The table lists the density and mean nearest-neighbour distance of 12 crystals that contain tungsten, calculated with PBE in SIESTA. Unlike the other columns, the mean atomic mass is fixed by the chemical formula.

```
crystal            density (g/cm³)  mean atomic mass (u)  mean nearest-neighbour distance (Å)
LaWSb3 (Pbcm)                8.588                137.61                                2.936
YTaW3Mo (R3m)               13.566                152.89                                2.856
Ru2W (I4/mmm)               14.509                128.66                                2.715
Li6WSiTe8 (P-42m)            3.677                 79.65                                2.645
TiWSi4 (Cmmm)                6.808                 57.34                                2.636
Hf2TaWN2 (P4mm)             14.265                124.96                                2.269
HfWN2 (P-6m2)               14.660                 97.59                                2.201
WMo6C7 (P-6m2)               9.579                 60.26                                2.200
Ba2MgWO6 (Fm-3m)             6.987                 57.88                                2.160
Nb2RuWO8 (Pmmm)              7.132                 49.89                                2.005
NbIr2WO8 (Pmmm)              9.592                 65.76                                2.002
IrWO4 (P-42_1m)             10.714                 73.34                                1.968
```

The largest mean nearest-neighbour distance belongs to LaWSb3 (2.936 Å), the smallest mean nearest-neighbour distance to IrWO4 (1.968 Å). The mean nearest-neighbour distance and the mean atomic mass tend to rise together. Compare TiWSi4 with IrWO4: the mean nearest-neighbour distance is 2.636 Å and 1.968 Å, so TiWSi4 has the larger mean nearest-neighbour distance. The mean atomic mass of TiWSi4 (57.34 u) is nevertheless lower than that of IrWO4 (73.34 u).

PBE usually gives volumes slightly larger than measured ones, and so densities slightly too low.